This table gives the density of states near the Fermi level, density and mean nearest-neighbour distance of 15 crystals of space group Imm2. The figures were calculated, using PBEsol within VASP 6.6.1. Unlike the other columns, the mean atomic mass is fixed by the formula and was not computed.

| crystal | DOS within 0.2 eV of the Fermi level (states/eV per atom) | density (g/cm³) | mean atomic mass (u) | mean nearest-neighbour distance (Å) |
|---|---|---|---|---|
| Zn4SnO5 | 0.0 | 5.891 | 46.0 | 2.008 |
| Ti2Al2CN | 0.5 | 3.991 | 29.3 | 2.036 |
| KYCuO3 | 0.2 | 5.035 | 39.9 | 2.053 |
| TaSi2Ge2C | 0.3 | 6.236 | 65.7 | 2.168 |
| HfNb2CN2 | 0.3 | 10.164 | 67.4 | 2.194 |
| ZrTa2W2C5 | 0.4 | 13.357 | 88.1 | 2.197 |
| NiPdIrSi6 | 0.2 | 6.645 | 58.4 | 2.367 |
| Si9Pb | 0.1 | 3.550 | 46.0 | 2.375 |
| Al3CoNi | 0.6 | 5.095 | 39.7 | 2.391 |
| Mn3Pd | 1.4 | 9.909 | 67.8 | 2.444 |
| TaCo2Ru2W | 1.4 | 14.151 | 114.1 | 2.519 |
| TaAg2W | 1.0 | 14.216 | 145.1 | 2.672 |
| NbWMo2 | 0.5 | 12.236 | 117.2 | 2.730 |
| BiSbTe2Se | 0.6 | 7.429 | 133.0 | 3.032 |
| KLaAs | 0.6 | 4.618 | 84.3 | 3.090 |

As a general trend, a crystal with a larger mean nearest-neighbour distance tends to have a higher mean atomic mass too. Compare Al3CoNi with TaSi2Ge2C. The mean nearest-neighbour distance is 2.391 Å for Al3CoNi and 2.168 Å for TaSi2Ge2C, so Al3CoNi has the larger mean nearest-neighbour distance, but its mean atomic mass is lower: 39.7 u against 65.7 u. For the mean nearest-neighbour distance, the extremes are KLaAs (3.090 Å) and Zn4SnO5 (2.008 Å), the former being the largest and the latter the smallest.